We calculated the formation energy, Poisson's ratio, Young's modulus and Debye temperature of 9 crystals of space group R-3m. The method was PBEsol, and the program was the unnamed code.

\begin{tabular}{lrrrr}
\hline
crystal & formation energy (eV/atom) & Poisson's ratio & Young's modulus (GPa) & elastic Debye temperature (K) \\
\hline
YHf2B6 & -0.9111 & 0.13 & 508.50 & 744.22 \\
ScNbC2 & -0.6934 & 0.21 & 417.88 & 792.30 \\
GeSnS2 & -0.3650 & 0.24 & 102.25 & 342.51 \\
Ta6Al7 & -0.2387 & 0.25 & 248.55 & 409.13 \\
Bi4Se3 & -0.2688 & 0.29 & 53.45 & 166.59 \\
Ta2Re3 & -0.1718 & 0.29 & 391.64 & 370.00 \\
Pt4GeTe5 & -0.1634 & 0.34 & 106.97 & 223.93 \\
MgGa3Ni4 & -0.3953 & 0.34 & 143.63 & 376.51 \\
InCu2N & 0.5029 & 0.38 & 76.98 & 265.01 \\
\hline
\end{tabular}

Of all crystals listed, InCu2N has the highest formation energy (0.5029 eV/atom). YHf2B6 has the lowest formation energy (-0.9111 eV/atom). Crystals with a higher Poisson's ratio tend to have a higher formation energy. The trend is not strict. An example against the trend is MgGa3Ni4. Its Poisson's ratio of 0.34 exceeds the 0.25 of Ta6Al7. Its formation energy of -0.3953 eV/atom is nonetheless lower than that of Ta6Al7, which is -0.2387 eV/atom.